For 10 elemental crystals, Fermi velocity and density of states near the Fermi level were computed with PySCF 2.15.1 at the PBE level and are collected below. Geometry relaxation had been carried out with PBEsol before these calculations.

| crystal | mean Fermi velocity (×10⁵ m/s) | DOS within 0.2 eV of the Fermi level (states/eV per atom) |
|---|---|---|
| Tm (hcp) | 1.4 | 2.9 |
| Ti (P6/mmm) | 2.3 | 1.0 |
| Hf (hcp) | 4.5 | 0.7 |
| Nb (P6/mmm) | 4.7 | 0.9 |
| Nb (hcp) | 5.0 | 1.3 |
| Sn (I4_1/amd) | 13.2 | 0.5 |
| Au (hcp) | 13.4 | 0.3 |
| Au (I4/mmm) | 14.1 | 0.3 |
| Zn (hcp) | 15.0 | 0.2 |
| In (I4/mmm) | 15.3 | 0.4 |

In general, density of states near the Fermi level falls as Fermi velocity rises in this set. An exception is Nb (hcp), whose Fermi velocity of 5.0 ×10⁵ m/s exceeds that of Hf (4.5 ×10⁵ m/s), yet whose density of states near the Fermi level (1.3 states/eV per atom) is higher than that of Hf (0.7 states/eV per atom). Across the set, Fermi velocity spans 1.4 ×10⁵ m/s (Tm) to 15.3 ×10⁵ m/s (In).